## Band gap and maximum zone-centre phonon frequency without LO shift for a set of crystals of space group P6_3/mmc that contain sulfur

The table below lists the band gap and maximum zone-centre phonon frequency without LO shift of 8 crystals of space group P6_3/mmc that contain sulfur, all calculated with PBE in Quantum ESPRESSO 7.5.

| crystal | band gap (eV) | max. phonon at Γ, no LO shift (cm⁻¹) |
|---|---|---|
| Hf2S | 0.0 | 308.44 |
| NaNbS2 | 0.6 | 404.29 |
| LiNbS2 | 0.7 | 444.95 |
| ScTlS2 | 0.9 | 349.86 |
| Hf2SN2 | 1.0 | 626.95 |
| NaS | 1.2 | 432.48 |
| AlAuS2 | 1.7 | 481.88 |
| CaS | 2.8 | 251.88 |

The maximum zone-centre phonon frequency without LO shift and the band gap do not appear to be related in any clear way for these crystals. The band gap ranges from 0.0 eV for Hf2S up to 2.8 eV for CaS. The band gaps from PBE are usually smaller than measured band gaps.